**Formation energy, band gap and mean nearest-neighbour distance of crystals of space group P4_2/mnm**

This table holds calculated formation energy, band gap and mean nearest-neighbour distance of 11 crystals of space group P4_2/mnm. Method: PBEsol, program: GPAW 26.7.0.

| crystal | formation energy (eV/atom) | band gap (eV) | mean nearest-neighbour distance (Å) |
|---|---|---|---|
| CoSb2O6 | -1.3253 | 0.0 | 2.002 |
| Tl3Co | 0.2232 | 0.0 | 2.662 |
| Ga3Ir | -0.3625 | 0.0 | 2.451 |
| Ga3Co | -0.3107 | 0.0 | 2.349 |
| In3Co | -0.0781 | 0.0 | 2.580 |
| In3Fe | 0.0025 | 0.2 | 2.589 |
| In3Ru | -0.1616 | 0.2 | 2.652 |
| ZnO | -1.4314 | 0.7 | 1.939 |
| CdS | -0.6048 | 1.2 | 2.491 |
| ZnF2 | -2.2874 | 3.4 | 2.027 |
| MgF2 | -3.5249 | 6.9 | 1.990 |

The formation energy is highest for Tl3Co, at 0.2232 eV/atom, and lowest for MgF2, at -3.5249 eV/atom. Where the mean nearest-neighbour distance is larger, the formation energy is usually higher too. CdS does not fit this trend. Its mean nearest-neighbour distance is larger than that of Ga3Co (2.491 Å against 2.349 Å), yet its formation energy is lower (-0.6048 eV/atom against -0.3107 eV/atom).